## Crystals of space group P3m1 that contain selenium: elastic constant C33 and Poisson's ratio

Below are elastic constant C33 and Poisson's ratio for 9 crystals of space group P3m1 that contain selenium. Every value comes from MACE-MPA-0 calculations done in MACE 0.3.16.

| crystal | C33 (GPa) | Poisson's ratio |
|---|---|---|
| Zn3Te2Se | 86.5 | 0.30 |
| Zn3HgSe2S2 | 108.5 | 0.32 |
| Zn2Cd4Se5S | 88.5 | 0.34 |
| ZnHgSe2 | 92.3 | 0.34 |
| ZnCd2Se3 | 79.3 | 0.34 |
| Mg4TeSe2S | 69.1 | 0.35 |
| CdHg2Se3 | 64.8 | 0.35 |
| CdHgSeS | 79.3 | 0.36 |
| LaYSe3 | 55.4 | 0.39 |

Of all entries, LaYSe3 comes out with the highest Poisson's ratio (0.39) and Zn3Te2Se with the lowest Poisson's ratio (0.30). As a rule, though with exceptions, the Poisson's ratio is lower in crystals whose elastic constant C33 is higher.

Not every pair follows the tendency. The elastic constant C33 of ZnHgSe2 is higher than that of Zn3Te2Se (92.3 GPa versus 86.5 GPa), while its Poisson's ratio of 0.34 is higher than the 0.30 of Zn3Te2Se. The 5 crystals that contain zinc have a mean Poisson's ratio of 0.33, against 0.36 for the rest.